The change in volume per atom and distance to the site's neighbours reported here for 10 point defects in crystals that contain germanium are calculated values. They were obtained with UPET 0.3.1, using PET-MAD-S 1.6.

```
crystal   crystal structure                                                               defect  change in volume (%)  mean distance to neighbours (Å)
Ti4Si3Ge               P2/m                      8.33% Al, −1% biaxial strain in the (001) plane                  0.35                            2.750
Si3Ge                  Cmcm  Bi-doped, +2.4% biaxial strain in the (010) plane, cell of 32 atoms                  1.29                            2.642
SiGe                   P3m1                                           Sb-doped, cell of 32 atoms                  1.56                            2.572
Si2Ge                    Cm                                           In-doped, cell of 36 atoms                  1.38                            2.550
SiGe7                  P3m1                                           As-doped, cell of 32 atoms                  1.04                            2.522
LaCu2Ge2             I4/mmm                                           Al-doped, cell of 25 atoms                  0.25                            2.460
Si5Ge2C                Pmm2                                           Sn-doped, cell of 32 atoms                  1.49                            2.410
SiGe5N8                 I-4                                                              12.5% S                  9.11                            2.178
Ge                  diamond                                                              6.25% B                 -6.51                            2.175
Si2GeC                   Cm                                                             8.33% Ga                  0.63                            2.070
```

Of the crystals listed, SiGe5N8 with 12.5% S has the largest change in volume per atom (9.11 %) and Ge with 6.25% B the smallest change in volume per atom (-6.51 %). For the crystals in the table, the distance to the site's neighbours gives no clear indication of the change in volume per atom. SiGe5N8 with 12.5% S and Ge with 6.25% B have nearly the same distance to the site's neighbours (2.178 Å and 2.175 Å), but their changes in volume per atom differ clearly (9.11 % and -6.51 %).